The bulk modulus and mean nearest-neighbour distance of 8 crystals of space group P4/nmm were computed in Quantum ESPRESSO at the PBE level and are listed here.

| crystal | bulk modulus (GPa) | mean nearest-neighbour distance (Å) |
|---|---|---|
| InBi | 31.09 | 3.18 |
| LaIO | 13.92 | 2.77 |
| ZrSiSe | 100.24 | 2.70 |
| HfSiSe | 109.34 | 2.70 |
| LaClO | 67.84 | 2.66 |
| CoAg | 121.59 | 2.57 |
| LiBeP | 63.02 | 2.34 |
| ScInN2 | 176.91 | 2.25 |

- Where the bulk modulus is higher, the mean nearest-neighbour distance is usually smaller.
- HfSiSe and LiBeP run against this tendency: HfSiSe has the higher bulk modulus (109.34 GPa against 63.02 GPa), yet its mean nearest-neighbour distance is larger, 2.70 Å against 2.34 Å.
- InBi has the largest mean nearest-neighbour distance, 3.18 Å, while ScInN2 has the smallest, 2.25 Å.